### Calculated volume per atom, maximum atomic spin moment and formation energy for crystals that contain tungsten

We ran PBE+U calculations in VASP for 6 crystals that contain tungsten, and the table gives their volume per atom, maximum atomic spin moment and formation energy. Unlike the other columns, the mean atomic mass comes from the formula and was not calculated.

```
crystal     structure  volume per atom (Å³)  max. spin moment of an atom (μB)  mean atomic mass (u)  formation energy (eV/atom)
GdW4Si2          Pnnm                 18.16                               6.9                   136                       −0.09
BaEu2WO6          R-3                 16.59                               6.7                    72                       −2.91
EuW4Si2          Pnnm                 18.84                               6.7                   135                        0.05
Fe4W2O9         P-3c1                 11.26                               4.2                    49                       −1.61
FeNi4W3O16         C2                 10.95                               3.4                    46                       −1.65
NaCrW2O8         P2/c                 12.26                               2.9                    48                       −2.26
```

No crystal here exceeds the maximum atomic spin moment of GdW4Si2, which is 6.9 μB, and none falls below that of NaCrW2O8, which is 2.9 μB. There is a tendency for the mean atomic mass to be higher in crystals whose maximum atomic spin moment is larger. Compare FeNi4W3O16 with NaCrW2O8. With 3.4 μB, FeNi4W3O16 has a larger maximum atomic spin moment than NaCrW2O8 (2.9 μB), and still its mean atomic mass of 46 u is lower than that of NaCrW2O8, which is 48 u.

These results do not show that each crystal can be made. Some of them exist only on paper.